## Crystals of space group R3m compared by minimum direct gap and volume per atom

The minimum direct gap and volume per atom listed here for 12 crystals of space group R3m are calculated values (LDA, SIESTA 5.4.2). Unlike the other columns, the mean atomic mass is fixed by the formula alone.

| crystal | mean atomic mass (u) | minimum direct gap (eV) | volume per atom (Å³) |
|---|---|---|---|
| ZnGaPS | 49.53 | 1.97 | 19.57 |
| Si6Ge | 34.45 | 1.25 | 20.21 |
| Al5AsP4 | 33.37 | 2.21 | 20.63 |
| SiGe | 50.36 | 0.74 | 21.14 |
| Al5B2Sb2As5 | 55.33 | 1.06 | 21.18 |
| Mg5Se2S3 | 37.56 | 2.70 | 23.76 |
| MgZn3Cd3Se7 | 79.32 | 0.88 | 24.93 |
| GeTe | 100.11 | 0.55 | 26.47 |
| ZnTe | 96.49 | 1.30 | 27.83 |
| BiSbTeSe2 | 123.26 | 0.24 | 28.50 |
| GeSb2Te3Se | 111.13 | 0.30 | 28.61 |
| Bi4Te3S3 | 131.49 | 0.16 | 28.68 |

Mg5Se2S3 has the largest minimum direct gap in the table (2.70 eV), and Bi4Te3S3 has the smallest minimum direct gap (0.16 eV). In this table, a higher mean atomic mass usually comes with a smaller minimum direct gap.

The tendency fails for ZnTe compared with SiGe. Its mean atomic mass is higher (96.49 u against 50.36 u), but its minimum direct gap is larger (1.30 eV against 0.74 eV). Mean minimum direct gap: 0.51 eV for the 5 crystals that contain tellurium, 1.54 eV for the remaining ones. LDA usually gives volumes slightly smaller than measured, and so densities slightly too high.